For 6 films that contain cobalt we calculated work function, density of states near the Fermi level and surface energy with LDA, using GPAW, and collected the results in the table.

| crystal | crystal structure | film | work function (eV) | DOS within 0.2 eV of the Fermi level (states/eV per atom) | surface energy (J/m²) |
|---|---|---|---|---|---|
| ScCoTeSe(11-20) | P3m1 | 7.4 Å | 4.562 | 1.121 | 1.060 |
| Co4Ru3(100) | C2/m | 12.4 Å | 5.183 | 1.616 | 3.268 |
| Co3NiSi2(010) | P2_1/m | 7.3 Å | 5.196 | 1.270 | 2.851 |
| CoNiSiGe(010) | Pmc2_1 | 17.2 Å | 4.676 | 0.346 | 2.565 |
| Co2NiGe2(11-20) | P3m1 | 5.7 Å | 5.076 | 1.077 | 1.853 |
| TiCoNi2Si2(010) | Pmc2_1 | 6.8 Å | 4.297 | 0.824 | 2.612 |

There is a tendency for the density of states near the Fermi level to be higher in crystals whose work function is larger. Compare Co3NiSi2(010) with Co4Ru3(100). With 5.196 eV, Co3NiSi2(010) has a larger work function than Co4Ru3(100) (5.183 eV), and still its density of states near the Fermi level of 1.270 states/eV per atom is lower than that of Co4Ru3(100), which is 1.616 states/eV per atom. Averaged over the 3 crystals that contain silicon, the density of states near the Fermi level is 0.813 states/eV per atom, against 1.271 states/eV per atom for the rest.